### Nitrogen-doped crystals: density of states near the Fermi level and change in volume per atom

Calculations with PBE in VASP give the density of states near the Fermi level and change in volume per atom shown here. The set holds 12 nitrogen-doped crystals.

```
crystal,crystal structure,defect,DOS within 0.4 eV of the Fermi level (states/eV per atom),change in volume (%)
SiC,Cm,"N-doped, cell of 30 atoms",0.1,2.47
Si5C,P3m1,"N-doped, cell of 24 atoms",0.2,1.96
Si5Ge2SnC4,P3m1,"N-doped, cell of 36 atoms",0.2,0.28
SrNb2PbO6,P4/mmm,"N-doped, cell of 30 atoms",0.3,0.00
TiTa2C3,C2/m,"N-doped, −0.75% biaxial strain in the (11-20) plane, cell of 24 atoms",0.3,-0.07
YB2,P6/mmm,"N-doped, −1% biaxial strain in the (0001) plane, cell of 24 atoms",0.3,-0.34
Hf3Nb3Al2C4,P-3m1,"N-doped, cell of 36 atoms",0.3,-0.36
TaC,zinc blende,"N-doped, cell of 32 atoms",0.4,-0.38
Zr2CS,P6_3/mmc,"N-doped, cell of 32 atoms",0.3,-0.40
MoSi4C5,P3m1,"N-doped, cell of 40 atoms",0.3,-0.45
Zr2SnC,P6_3/mmc,"N-doped, cell of 32 atoms",0.4,-0.60
NbSiC2,P3m1,"N-doped, cell of 32 atoms",0.3,-0.70
```

- In most cases, the change in volume per atom is smaller when the density of states near the Fermi level is higher. This is a tendency, not a law.
- Not every crystal fits. N-doped TaC has a higher density of states near the Fermi level than N-doped NbSiC2 (0.4 states/eV per atom against 0.3 states/eV per atom), but a larger change in volume per atom (-0.38 % against -0.70 %).
- N-doped SiC has the largest change in volume per atom in the table, at 2.47 %. N-doped NbSiC2 has the smallest change in volume per atom, at -0.70 %.
- Split the table in two. The 5 crystals that contain silicon average 0.71 % in change in volume per atom, the others -0.31 %.